### Computed values for point defects in crystals that contain indium: outward shift of the neighbours and defect formation energy

The table below covers 8 point defects in crystals that contain indium. For each one it gives the outward shift of the neighbours and defect formation energy as I computed them with PBEsol in the unnamed plane-wave code.

```
crystal     crystal structure                                             defect  mean outward shift of neighbours (Å)  defect formation energy (eV)
AlGaInSb3                  Cm                Ga-on-In antisite, cell of 36 atoms                                  -0.1                        -0.045
Ga4InP5                   R3m          P vacancy (site 5 of 5), cell of 29 atoms                                  -0.2                         3.113
In2Ag2SO3                  Pm         Ag vacancy (next to 2 O), cell of 31 atoms                                   0.0                         0.551
AlIn6Sb7                   R3  Al-on-In antisite (site 2 of 2), cell of 42 atoms                                  -0.1                        -0.037
GaInSb2                   R3m  Sb-on-Ga antisite (site 1 of 2), cell of 32 atoms                                   0.2                         1.349
AlIn2AsP2                  Cm                In-on-Al antisite, cell of 36 atoms                                   0.1                         0.694
AlInIr6                P4/mmm                Ir-on-Al antisite, cell of 32 atoms                                   0.0                         0.603
Ga2In2AsN3                R3m         N vacancy (next to 1 Ga), cell of 31 atoms                                  -0.5                         1.322
```

The outward shift of the neighbours ranges from -0.5 Å for the N vacancy in Ga2In2AsN3 up to 0.2 Å for the Sb-on-Ga antisite in GaInSb2. For these entries the outward shift of the neighbours and the defect formation energy look unrelated, at least without a clear trend one way or the other.

All defects here are neutral, with energies given for atoms exchanged with the pure elements.